### Table of minimum direct gaps for crystals that contain tungsten

Calculations with r2SCAN in GPAW 26.7.0 gave the minimum direct gaps shown here. The table contains 12 crystals that contain tungsten. Atomic positions and cells were relaxed beforehand with rev-vdW-DF2. The mean atomic mass was taken from the formula, not from the calculations.

| crystal | structure | mean atomic mass (u) | minimum direct gap (eV) |
|---|---|---|---|
| WMo3O12 | Cm | 41.48 | 2.77 |
| WMoO6 | Amm2 | 46.97 | 1.19 |
| WMoO4 | P-3m1 | 57.30 | 1.39 |
| WSiBi2O8 | Pm | 63.16 | 2.14 |
| W2Se3S | P3m1 | 106.11 | 1.36 |
| WMoTeSe3 | P3m1 | 107.38 | 0.94 |
| W3MoTe2Se6 | P-6m2 | 114.71 | 0.56 |
| WMoTe2Se2 | Pm | 115.49 | 1.26 |
| WMo3Te8 | P-6m2 | 124.37 | 1.02 |
| WMoTe4 | Pmma | 131.70 | 0.93 |
| W4Te7Se | P3m1 | 142.29 | 0.70 |
| W4Te7Se | Pm | 142.29 | 0.92 |

The minimum direct gap ranges from 0.56 eV for W3MoTe2Se6 to 2.77 eV for WMo3O12. The mean atomic mass mostly falls as the minimum direct gap rises. Crystals with a larger minimum direct gap usually show a lower mean atomic mass. Against the trend, the mean atomic mass of WMoTe4 is higher than that of W3MoTe2Se6, at 131.70 u against 114.71 u. This holds although the minimum direct gap of WMoTe4 is larger, at 0.93 eV against 0.56 eV.